Values of effective hole mass and formation energy across crystals that contain germanium

Below are calculated effective hole mass and formation energy for 14 crystals that contain germanium. The method throughout is r2SCAN+rVV10, and the code is the unnamed code.

```
crystal                hole mass (mₑ)  formation energy (eV/atom)
Ba2GeSnF8 (P4mm)                 2.94                     -3.3213
HfTa2GeO8 (Pmm2)                 1.84                     -2.7420
Si3GeO8 (P3m1)                   1.76                     -2.6511
ZrGe2O6 (P-31m)                  1.90                     -2.5153
Cd4SiGeSn2O12 (R-3)              2.05                     -1.8029
GeSnO2 (P4mm)                    1.08                     -1.2615
Sc2Ge2Se5 (P-3m1)                0.46                     -1.1190
TiNiGe (half-Heusler)            0.80                     -0.7635
GePS3 (Pc)                       1.37                     -0.3631
Ge2Sn2Se3S (Pm)                  0.43                     -0.3615
Cu2GeTeS2 (Imm2)                 0.24                     -0.3354
Ge4SeS3 (Pm)                     1.27                     -0.3014
GeSnTeSe (Pm)                    0.35                     -0.2169
Ge4TeSeS2 (Pm)                   0.33                     -0.1975
```

The effective hole mass and the formation energy mostly move in opposite directions here, with a few crystals out of step. An exception to watch for is Ge4SeS3. Its effective hole mass of 1.27 mₑ is above the 0.46 mₑ of Sc2Ge2Se5, and still its formation energy (-0.3014 eV/atom) is higher than that of Sc2Ge2Se5 (-1.1190 eV/atom). If we take only the 5 crystals that contain sulfur, the formation energy averages -0.3118 eV/atom. Over the remaining crystals it averages -1.8215 eV/atom.